The table lists 6 point defects in crystals that contain arsenic together with their change in volume per atom and distance to the site's neighbours. All values were calculated with PET-OMat-S+D3(BJ) in UPET.

```
crystal       crystal structure                                            defect  change in volume (%)  mean distance to neighbours (Å)
Ga6AsP5                    P3m1                                          6.67% Si                  0.61                           2.3635
Al2Ga2SbAs3                  C2                         P-doped, cell of 32 atoms                 −0.82                           2.3816
Ga2AsP                    P-4m2   12.5% Si, +1% biaxial strain in the (001) plane                  0.31                           2.3904
GaIn3AsN3                    Cm  8.33% S, +1% biaxial strain in the (11-20) plane                  3.49                           2.4854
Al2In2SbAs2P                 Pm                                          12.5% Mg                 −0.93                           2.6588
In4AsP3                    Amm2                        Sb-doped, cell of 32 atoms                  1.35                           2.7541
```

The change in volume per atom is largest for GaIn3AsN3 with 8.33% S (3.49 %) and smallest for Al2In2SbAs2P with 12.5% Mg (−0.93 %). The distance to the site's neighbours and the change in volume per atom show no clear relation in this table.